Results for the density, elastic constant C33, elastic constant C44 and estimated Vickers hardness of crystals that contain antimony

The table lists the density, elastic constant C33, elastic constant C44 and estimated Vickers hardness of 6 crystals that contain antimony, calculated with MACE-MPA-0 in MACE 0.3.16.

```
crystal              density (g/cm³)  C33 (GPa)  C44 (GPa)  estimated Vickers hardness (GPa)
In5SbAs4 (I-4m2)                5.34      62.73         28                                 3
Ga2InSb3 (R3)                   5.40      91.20         21                                 4
Al2Ga2Sb3As (P-4m2)             4.65      75.13         36                                 4
Al2Ga3SbP4 (R3m)                3.79     146.49         33                                 5
GaIn3Sb2As2 (P3m1)              5.31      88.96         18                                 3
GaIn2SbAs2 (I-4m2)              5.30      66.83         30                                 3
```

Crystals with a higher elastic constant C44 mostly showed a lower density. The tendency did not hold for In5SbAs4 compared with GaIn3Sb2As2: with a higher elastic constant C44 (28 GPa against 18 GPa), In5SbAs4 had a higher density, 5.34 g/cm³ against 5.31 g/cm³. The highest density in the table was found for Ga2InSb3, at 5.40 g/cm³, and the lowest for Al2Ga3SbP4, at 3.79 g/cm³.